## Crystals that contain antimony compared by elastic constant C12, volume per atom, maximum zone-centre phonon frequency without LO shift and elastic constant C11

The table lists elastic constant C12, volume per atom, maximum zone-centre phonon frequency without LO shift and elastic constant C11 for 11 crystals that contain antimony. All values were calculated with PET-OMAD-S in UPET 0.3.1.

```
crystal,structure,C12 (GPa),volume per atom (Å³),"max. phonon at Γ, no LO shift (cm⁻¹)",C11 (GPa)
AlIn4Sb5,I-4m2,17.66,33.42,302.9,75
Ga2In5Sb7,R3m,25.93,32.86,205.1,74
Ca2SbCl,P3m1,20.96,32.80,237.8,49
CaSn2Sb2,P-3m1,55.62,30.56,115.9,48
AlGa3InSb5,R3m,30.04,29.83,315.5,84
Zn2SiSnSb4,I-4,40.02,28.95,320.0,73
Al3Sb2P,P3m1,39.99,25.98,407.2,102
AuSb2,fluorite,76.38,25.88,102.5,98
GaCdSbS4,I-4,33.04,24.71,324.0,42
NaPt4Sb2,R-3m,115.58,19.49,202.9,190
Au5Sb,R32,216.59,18.09,129.2,47
```

AlIn4Sb5 has the largest volume per atom in the table: 33.42 Å³. Au5Sb has the smallest: 18.09 Å³. The elastic constant C12 and the volume per atom tend to move in opposite directions. Crystals with a higher elastic constant C12 mostly have a smaller volume per atom. CaSn2Sb2 goes against this trend. Its elastic constant C12 is higher than that of GaCdSbS4, 55.62 GPa against 33.04 GPa. Yet its volume per atom is larger, 30.56 Å³ against 24.71 Å³. Split the table by whether the crystals contain indium. The 3 that do average 32.04 Å³ in volume per atom. The rest average 25.81 Å³.